Crystals that contain tin: bulk modulus, formation energy and longitudinal speed of sound

The following table gathers calculated bulk modulus, formation energy and longitudinal speed of sound for 15 crystals that contain tin. The calculations were performed in the unnamed plane-wave code at the PBEsol level.

| crystal | structure | bulk modulus (GPa) | formation energy (eV/atom) | longitudinal speed of sound (km/s) |
|---|---|---|---|---|
| CsRbSnCl6 | F-43m | 12 | -1.5859 | 2.431 |
| PtSnSe4 | Imma | 36 | -0.3824 | 3.094 |
| GeSn4Te5 | I4 | 44 | -0.2439 | 3.504 |
| BeAg2SnSe4 | I-4 | 60 | -0.3435 | 3.836 |
| Sn3PbS4 | Pm-3m | 62 | -0.4785 | 4.209 |
| Si7Ge4Sn | Cm | 79 | 0.0560 | 6.181 |
| Si8Sn3C | Cm | 84 | 0.1552 | 6.298 |
| CuAuSn2 | P-6m2 | 92 | -0.1469 | 3.612 |
| Lu2Sn2O7 | C2/m | 117 | -2.4730 | 4.920 |
| CaRu4Sn6 | I-42m | 123 | -0.2863 | 4.858 |
| AgAuPd2Sn | P3m1 | 127 | -0.1920 | 3.715 |
| Cu3Sn | P6_3/mmc | 130 | -0.0228 | 4.549 |
| SrCaSn2O6 | P4/mmm | 160 | -2.2149 | 6.922 |
| SnO2 | Pbca | 166 | -1.6823 | 6.331 |
| VMn2Sn | Heusler | 213 | -0.0569 | 6.188 |

The longitudinal speed of sound is highest for SrCaSn2O6, with 6.922 km/s, and lowest for CsRbSnCl6, with 2.431 km/s. The bulk modulus and the longitudinal speed of sound broadly rise together: where the one is higher, the other is usually higher as well. Compare AgAuPd2Sn with Si7Ge4Sn. With 127 GPa against 79 GPa, AgAuPd2Sn has a higher bulk modulus, yet its longitudinal speed of sound of 3.715 km/s is lower than the 6.181 km/s of Si7Ge4Sn.